This table collects the work function, density of states near the Fermi level and surface energy of 9 films with (100) faces. The values come from r2SCAN calculations carried out in the unnamed code.

```
crystal         crystal structure    film  work function (eV)  DOS within 0.2 eV of the Fermi level (states/eV per atom)  surface energy (J/m²)
InNiAg(100)                  I4mm   6.3 Å                 4.2                                                       0.59                    1.1
ScNbB2(100)                Pmn2_1   4.7 Å                 3.5                                                       0.48                    2.5
W2MoSi6(100)                 C2/m  11.7 Å                 4.5                                                       0.28                    2.6
NiPdSiGe(100)              Pmn2_1  10.0 Å                 4.7                                                       0.36                    1.4
TiGe2(100)                   Fddd  11.2 Å                 4.2                                                       0.58                    1.5
NbAl3(100)                 I4/mmm   5.8 Å                 4.4                                                       0.56                    2.2
Ti2BC(100)                 P2_1/m   4.4 Å                 3.2                                                       0.49                    1.8
LaNi2SiSn(100)               I4mm   8.5 Å                 3.9                                                       0.58                    1.3
CoNiSi2(100)                 P2_1  13.2 Å                 5.0                                                       0.31                    1.9
```

Crystals with a higher surface energy tend to have a lower density of states near the Fermi level. The trend does not hold for NbAl3(100) against NiPdSiGe(100). Although NbAl3(100) has a higher surface energy, 2.2 J/m² compared with 1.4 J/m², its density of states near the Fermi level of 0.56 states/eV per atom is higher than the 0.36 states/eV per atom of NiPdSiGe(100). The 4 crystals that contain nickel have a mean surface energy of 1.4 J/m², against 2.1 J/m² for the others. W2MoSi6(100) shows the highest surface energy of the set, 2.6 J/m², and InNiAg(100) the lowest, 1.1 J/m².